### Distance to the site's neighbours, change in volume per atom and maximum gap near the Fermi level for point defects in crystals that contain zinc

Below are distance to the site's neighbours, change in volume per atom and maximum gap near the Fermi level of 6 point defects in crystals that contain zinc, all computed with rSCAN in GPAW.

| crystal | crystal structure | defect | mean distance to neighbours (Å) | change in volume (%) | max. gap near the Fermi level (eV) |
|---|---|---|---|---|---|
| Mg2Zn3CdS6 | P3m1 | 16.7% P | 2.399 | 0.3 | 1.494 |
| ZnS | zinc blende | 25% Ag | 2.463 | 4.1 | 2.113 |
| MgZnTe2 | P-4m2 | 12.5% Sb | 2.703 | 0.0 | 1.481 |
| Zn2SeS | R3m | 25% Bi | 2.585 | 4.3 | 0.377 |
| Mg6ZnSnO8 | C2/m | 16.7% Al | 1.920 | 1.6 | 1.512 |
| Li2ZnCdP2 | P-4m2 | 25% Pb | 2.774 | 16.5 | 0.358 |

- Of all entries, ZnS with 25% Ag has the largest maximum gap near the Fermi level (2.113 eV) and Li2ZnCdP2 with 25% Pb the smallest (0.358 eV).
- By and large, the crystals with the larger maximum gap near the Fermi level are those with the smaller distance to the site's neighbours.
- Compare ZnS with 25% Ag with Mg2Zn3CdS6 with 16.7% P. With 2.113 eV, ZnS with 25% Ag has the larger maximum gap near the Fermi level (against 1.494 eV), yet its distance to the site's neighbours of 2.463 Å is larger than the 2.399 Å of Mg2Zn3CdS6 with 16.7% P.